The values in the table were not taken from experiment but calculated with r2SCAN in GPAW: they gave the electron affinity, band gap and ionisation energy of 11 single layers. The structures used here had first been relaxed with a different method, r2SCAN+D3(BJ).

| crystal | electron affinity (eV) | band gap (eV) | ionisation energy (eV) |
|---|---|---|---|
| GaSe | 3.483 | 2.590 | 6.07 |
| CdH2O2 | 1.767 | 2.896 | 4.66 |
| AlSe | 3.741 | 2.315 | 6.06 |
| InSe | 4.213 | 2.026 | 6.24 |
| SiH | 2.817 | 2.448 | 5.27 |
| SbI3 | 3.856 | 2.461 | 6.32 |
| GaS | 3.660 | 2.836 | 6.50 |
| CdCl2 | 3.690 | 4.663 | 8.35 |
| GaTe | 3.680 | 1.850 | 5.53 |
| MoS2 | 4.387 | 1.749 | 6.14 |
| SnSe2 | 5.210 | 1.126 | 6.34 |

As a rule, though not without exceptions, the crystals with the larger electron affinity were those with the smaller band gap. This did not hold for CdCl2 and SiH. Although the electron affinity was larger for CdCl2 (3.690 eV) than for SiH (2.817 eV), the band gap of CdCl2 (4.663 eV) was larger than that of SiH (2.448 eV). The crystals CdCl2 and GaTe had nearly the same electron affinity, 3.690 eV and 3.680 eV, but clearly different band gaps, 4.663 eV and 1.850 eV. Reading down the column, we found the largest band gap for CdCl2 (4.663 eV) and the smallest band gap for SnSe2 (1.126 eV).